For 6 films with (101) faces that contain silicon, the table gives the surface energy, density of states near the Fermi level and work function that the unnamed code yields at the PBEsol level.

```json
[
  {"crystal": "Th3Si2(101)", "crystal structure": "P4/mbm", "film": "5.4 Å", "surface energy (J/m²)": 1.697, "DOS within 0.2 eV of the Fermi level (states/eV per atom)": 1.2, "work function (eV)": 3.23},
  {"crystal": "Ta2Si(101)", "crystal structure": "I4/mcm", "film": "9.7 Å", "surface energy (J/m²)": 2.878, "DOS within 0.2 eV of the Fermi level (states/eV per atom)": 0.8, "work function (eV)": 4.07},
  {"crystal": "Hf3Si2(101)", "crystal structure": "P4/mbm", "film": "9.6 Å", "surface energy (J/m²)": 2.561, "DOS within 0.2 eV of the Fermi level (states/eV per atom)": 0.8, "work function (eV)": 3.76},
  {"crystal": "VMo4Si2Ge(101)", "crystal structure": "I4/mcm", "film": "8.6 Å", "surface energy (J/m²)": 2.384, "DOS within 0.2 eV of the Fermi level (states/eV per atom)": 0.8, "work function (eV)": 4.40},
  {"crystal": "Co5Si3Ge2(101)", "crystal structure": "P4/mmm", "film": "10.8 Å", "surface energy (J/m²)": 1.538, "DOS within 0.2 eV of the Fermi level (states/eV per atom)": 0.6, "work function (eV)": 4.86},
  {"crystal": "NiRuSi4(101)", "crystal structure": "P4/mmm", "film": "6.4 Å", "surface energy (J/m²)": 1.287, "DOS within 0.2 eV of the Fermi level (states/eV per atom)": 0.4, "work function (eV)": 5.06}
]
```

Crystals with a larger work function mostly have a lower density of states near the Fermi level. The density of states near the Fermi level reaches its maximum for Th3Si2(101) (1.2 states/eV per atom) and its minimum for NiRuSi4(101) (0.4 states/eV per atom).